The distance to the site's neighbours and change in volume per atom shown here were obtained from PBE+D3(BJ) calculations in GPAW 26.7.0 for 11 point defects in crystals that contain selenium.

| crystal | crystal structure | defect | mean distance to neighbours (Å) | change in volume (%) |
|---|---|---|---|---|
| SnSeS | Cm | Al-doped, cell of 24 atoms | 2.5013 | -4.444 |
| PtSnSe4 | P-3m1 | Al-doped, cell of 24 atoms | 2.5908 | -3.083 |
| HfSeS | P3m1 | 6.67% As | 2.6737 | -1.084 |
| Ga4TeSe3 | P3m1 | S-doped, cell of 48 atoms | 2.3987 | -0.456 |
| ZrTaSe4 | C2/c | 25% Al | 2.5570 | -0.305 |
| GaInSe2 | P-3m1 | 12.5% Pb, −1.2% biaxial strain in the (0001) plane | 2.7715 | 0.878 |
| Mo2SeS3 | P-3m1 | Te-doped, cell of 36 atoms | 2.6856 | 0.970 |
| WSeS | P-6m2 | Sb-doped, cell of 36 atoms | 2.7427 | 1.365 |
| Sn4Se3S5 | P3m1 | 25% Bi | 2.8302 | 2.025 |
| V2SeS3 | P3m1 | Te-doped, cell of 24 atoms | 2.6704 | 3.626 |
| TaWSe4 | P-6m2 | 25% Bi | 3.0772 | 6.190 |

TaWSe4 with 25% Bi had the largest change in volume per atom of all the crystals, 6.190 %, whereas the change in volume per atom of Al-doped SnSeS was the smallest, -4.444 %. Crystals with a larger distance to the site's neighbours tended to have a larger change in volume per atom as well. This did not hold for GaInSe2 with 12.5% Pb and Te-doped V2SeS3. The distance to the site's neighbours of GaInSe2 with 12.5% Pb was larger, 2.7715 Å against 2.6704 Å, yet its change in volume per atom was smaller, 0.878 % against 3.626 %. For HfSeS with 6.67% As and Te-doped V2SeS3, the distance to the site's neighbours was nearly equal, 2.6737 Å against 2.6704 Å, yet the change in volume per atom differed clearly, -1.084 % against 3.626 %. Averaged over the 3 crystals that contain tin, the change in volume per atom was -1.834 %. For the other crystals it was 1.398 %.